Point defects in crystals that contain oxygen: maximum atomic spin moment and gap between filled and empty levels

Below are 9 point defects in crystals that contain oxygen with their maximum atomic spin moment and gap between filled and empty levels. The values come from WC calculations in SIESTA. The crystal structures had previously been relaxed with PBE.

| crystal | crystal structure | defect | max. spin moment of an atom (μB) | gap between filled and empty levels (eV) |
|---|---|---|---|---|
| Mg3ZnO4 | Cmmm | Mg vacancy (site 1 of 2), cell of 31 atoms | 0.2 | 0.000 |
| YTaSi2O8 | I-4m2 | H interstitial, cell of 37 atoms | 0.3 | 0.000 |
| YTaO4 | P2/c | Cl-doped, cell of 24 atoms | 0.5 | 0.305 |
| Mg2ZnO3 | Immm | 6.67% As | 0.5 | 0.033 |
| GaIn3O6 | R3 | In vacancy (site 2 of 3), cell of 39 atoms | 0.5 | 0.061 |
| MgZnO2 | P3m1 | 5.56% N, +2.4% biaxial strain in the (0001) plane | 0.7 | 0.293 |
| ZrO2 | P4_2/nmc | Nb-doped, cell of 24 atoms | 0.7 | 0.000 |
| Li2TaNbO6 | R3 | Nb vacancy, cell of 39 atoms | 1.0 | 0.000 |
| CaMn2O4 | Fddd | Ni-doped, cell of 28 atoms | 3.6 | 0.236 |

No clear link between the maximum atomic spin moment and the gap between filled and empty levels can be seen here.